The table lists density of states near the Fermi level and Fermi velocity for 17 crystals that contain copper, calculated with WC in FLEUR. Before these calculations, each structure was relaxed with PBE. The mean atomic mass column comes from the formula alone.

| crystal | structure | DOS within 0.2 eV of the Fermi level (states/eV per atom) | mean Fermi velocity (×10⁵ m/s) | mean atomic mass (u) |
|---|---|---|---|---|
| Cu3Ge | Cu3Au type | 0.33 | 9.562 | 66 |
| LiCu3 | I4/mmm | 0.31 | 8.771 | 49 |
| Al2NiCu | Cm | 0.24 | 8.095 | 44 |
| Al2CuPt | Cm | 0.26 | 7.760 | 78 |
| Cu3Pt | Fm-3m | 0.33 | 7.554 | 96 |
| AlCu2Pt | P2/m | 0.35 | 6.431 | 87 |
| Ni2CuSb | Heusler | 0.54 | 5.844 | 76 |
| YCu | CsCl type | 0.60 | 5.729 | 76 |
| CoCuSnBi | P3m1 | 0.69 | 4.536 | 113 |
| Hf2Cu | I4/mmm | 0.51 | 3.907 | 140 |
| NiCuAgPt | Pmmm | 0.70 | 3.888 | 106 |
| CoCu2 | I4/mmm | 0.84 | 3.508 | 62 |
| NiCu | R-3m | 0.91 | 3.349 | 61 |
| CuO | P4_2/mmc | 0.56 | 2.939 | 40 |
| CoNiCu | Fmm2 | 1.26 | 2.599 | 60 |
| TiCoCuRu | P4mm | 1.11 | 2.164 | 68 |
| CoCu3 | Fm-3m | 1.48 | 1.696 | 62 |

On the whole, the Fermi velocity is lower where the density of states near the Fermi level is higher. Compared with CuO, NiCuAgPt has the higher density of states near the Fermi level (0.70 states/eV per atom against 0.56 states/eV per atom), yet its Fermi velocity of 3.888 ×10⁵ m/s is higher than the 2.939 ×10⁵ m/s of CuO.